For 8 crystals of space group P2_1/c, PBE+D3(BJ) calculations in SIESTA 5.4.2 yield the volume per atom, density and band gap shown in the table. The calculations do not produce the mean atomic mass. The formula determines it. Measured band gaps are usually larger than those that PBE+D3(BJ) gives.

```
crystal	volume per atom (Å³)	density (g/cm³)	band gap (eV)	mean atomic mass (u)
Mg3P2O8	12.3	2.72	5.12	20.22
K2CuF4	16.3	3.16	1.16	31.10
Li2CuF4	9.9	3.67	0.82	21.92
Li2SO4	11.7	2.23	6.01	15.71
SiP2O7	9.6	3.48	4.82	20.20
Mg3As2O8	13.6	3.30	3.46	26.98
SiS2	21.6	2.36	2.60	30.74
Na2CuF4	12.4	3.56	0.59	26.50
```

At 6.01 eV, the band gap of Li2SO4 is the largest in the set. Na2CuF4 has the smallest, 0.59 eV. Crystals with a larger band gap mostly have a lower density. The trend fails for SiP2O7 against K2CuF4: SiP2O7 leads in band gap (4.82 eV against 1.16 eV), but its density is higher (3.48 g/cm³ against 3.16 g/cm³). For the 4 crystals that contain oxygen, the band gap averages 4.85 eV. The rest average 1.29 eV. Down the group, the band gap rises at some steps and falls at others: Li2CuF4 0.82 eV, Na2CuF4 0.59 eV, K2CuF4 1.16 eV.